For 11 crystals that contain tantalum, the formation energy, density and mean nearest-neighbour distance were calculated with PBE in CP2K 2026.2, and the results are collected in the table. The mean atomic mass in the table is not a result of the calculations but follows directly from the chemical formula.

```
crystal     structure  formation energy (eV/atom)  mean atomic mass (u)  density (g/cm³)  mean nearest-neighbour distance (Å)
Li2TaVO6           R3                       −2.52                 34.18             5.52                                1.859
TaW2Mo3N6        P3m1                       −0.29                 76.71            10.57                                1.981
TaNb3C4         Pm-3m                       −0.63                 63.46             9.32                                2.244
TaCo6Ge6       P6/mmm                       −0.12                 74.64             9.46                                2.453
TiTa2MoSi8       Pmm2                       −0.29                 60.87             6.85                                2.516
Ti2TaNbSi8       Amm2                       −0.44                 49.52             5.58                                2.519
TaWSi2         P4/mmm                        0.27                105.24            10.69                                2.534
TaAsSe4          Cmmm                       −0.26                 95.29             6.22                                2.591
Ti3TaSi4         Pmmm                       −0.46                 54.61             6.07                                2.600
Zr2TiTaSi4       Pmm2                       −0.45                 65.45             6.45                                2.675
TaCuW2           P4mm                        0.16                153.04            16.29                                2.710
```

The highest formation energy in the table belongs to TaWSi2 (0.27 eV/atom), the lowest to Li2TaVO6 (−2.52 eV/atom). The mean atomic mass generally follows the formation energy. A higher formation energy usually comes with a higher mean atomic mass, though not in every case. Ti2TaNbSi8 and TaNb3C4 go against this tendency. The formation energy of Ti2TaNbSi8 is higher (−0.44 eV/atom against −0.63 eV/atom), while its mean atomic mass is lower: 49.52 u against 63.46 u. Taking the 3 crystals that contain tungsten as a group, their mean formation energy is 0.05 eV/atom. The remaining crystals average −0.65 eV/atom.